The following table reports calculated values of the effective electron mass and lattice parameter b for 7 crystals of space group Amm2 that contain oxygen, obtained at the RPBE level in SIESTA.

```
crystal      electron mass (mₑ)   b (Å)
ZrTiSn2O6                   0.3  7.9140
Mg2ZrTiO6                   0.5  7.6783
BaSrZr2O6                   0.5  5.9823
TaNbTl6O8                   0.6  8.9308
Sr3ZrHfTiO9                 0.8  5.8182
KLaHf2O6                    0.9  5.8712
KYHf2O6                     1.2  5.8106
```

In most of these crystals a larger lattice parameter b is matched by a smaller effective electron mass, although this holds as a tendency rather than a rule. A counterexample is provided by TaNbTl6O8, whose lattice parameter b is larger than that of Mg2ZrTiO6 (8.9308 Å against 7.6783 Å) while its effective electron mass is larger (0.6 mₑ against 0.5 mₑ).